Using UPET with PET-OMat-S, we computed the change in volume per atom and distance to the site's neighbours for a set of 9 point defects in crystals that contain bismuth, listed in the table that follows.

| crystal | crystal structure | defect | change in volume (%) | mean distance to neighbours (Å) |
|---|---|---|---|---|
| In5Bi2P3 | I-4m2 | 20% Si | -5.269 | 2.5675 |
| MgBi2O6 | P4_2/mnm | 12.5% As | -3.253 | 1.9184 |
| BiSb | P2_1/m | 25% Pb | -2.478 | 3.2714 |
| Rh3Bi2S2 | C2/m | 12.5% Sn | -0.610 | 2.8600 |
| Na3BiO4 | Cmmm | 6.25% N, −0.8% biaxial strain in the (001) plane | 0.118 | 2.3919 |
| BiSbO4 | C2/c | 16.7% Pb | 0.890 | 2.3671 |
| La2TiBiO6 | R3 | Zr-doped, cell of 40 atoms | 0.938 | 2.0441 |
| PtBi2 | Pa-3 | 12.5% Ag | 1.294 | 2.9401 |
| Ga4Bi3As | Amm2 | Se-doped, cell of 32 atoms | 1.350 | 2.7228 |

BiSb with 25% Pb stands out with the largest distance to the site's neighbours in the table (3.2714 Å), and MgBi2O6 with 12.5% As has the smallest distance to the site's neighbours (1.9184 Å). We see no clear connection between the distance to the site's neighbours and the change in volume per atom across these crystals.